## Values of density and mean nearest-neighbour distance for crystals that contain aluminium

The following 10 crystals that contain aluminium are shown with density and mean nearest-neighbour distance. The calculations used LDA and were run in CP2K. The mean atomic mass was not calculated with the other values. It is taken from the formula.

```
crystal	structure	mean atomic mass (u)	density (g/cm³)	mean nearest-neighbour distance (Å)
AlAgSb2Se5	P3m1	85.91	6.346	2.703
AlInPI	P4mm	74.92	4.810	2.739
AlIn2SbP2	Imm2	73.39	4.715	2.508
AlIn3S4	I-42m	62.46	4.619	2.501
Al3InAs4	Amm2	61.93	4.369	2.455
AlIn5P2N4	Cm	59.92	5.856	2.136
Al4Te2SeS	P3m1	59.27	3.772	2.502
Al2HgS4	I-4	54.68	4.275	2.284
Al2Ga2PN3	Pm	33.30	4.364	1.950
Al3GaO6	Cm	24.67	4.358	1.804
```

At 2.739 Å, the mean nearest-neighbour distance of AlInPI is the largest here. The mean nearest-neighbour distance of Al3GaO6, 1.804 Å, is the smallest. Most pairs of crystals follow one pattern. The one with the larger mean nearest-neighbour distance also has the higher mean atomic mass. One exception is Al4Te2SeS against Al3InAs4. Al4Te2SeS has the larger mean nearest-neighbour distance (2.502 Å against 2.455 Å), but its mean atomic mass is lower: 59.27 u against 61.93 u. Measured volumes are usually slightly larger than those from LDA. Measured densities are correspondingly slightly lower.